The 10 single layers in this table are compared by electron affinity and minimum direct gap. The calculations used PBE+D3 and were run in VASP 6.6.1. The structures were not relaxed with the method used here but were obtained earlier with PBE+D3(BJ).

```
crystal     electron affinity (eV)  minimum direct gap (eV)
AlCl3                          2.4                      5.5
SrIF                           2.1                      4.7
MgCdCl4                        3.7                      4.3
CaMg2I6                        2.8                      3.7
MgZnBr4                        3.6                      3.6
Li3AlGa2S6                     4.2                      2.8
Bi2Te3                         4.3                      1.3
Tl2O                           3.8                      1.0
Sb2Se3                         4.4                      0.9
Sb4Se3S3                       4.9                      0.8
```

Of the crystals listed, AlCl3 has the largest minimum direct gap, 5.5 eV, and Sb4Se3S3 has the smallest, 0.8 eV. Crystals with a larger electron affinity tend to have a smaller minimum direct gap. Compare AlCl3 (electron affinity 2.4 eV, minimum direct gap 5.5 eV) with SrIF (electron affinity 2.1 eV, minimum direct gap 4.7 eV). The electron affinity is larger for AlCl3, but the minimum direct gap is larger, contrary to the tendency.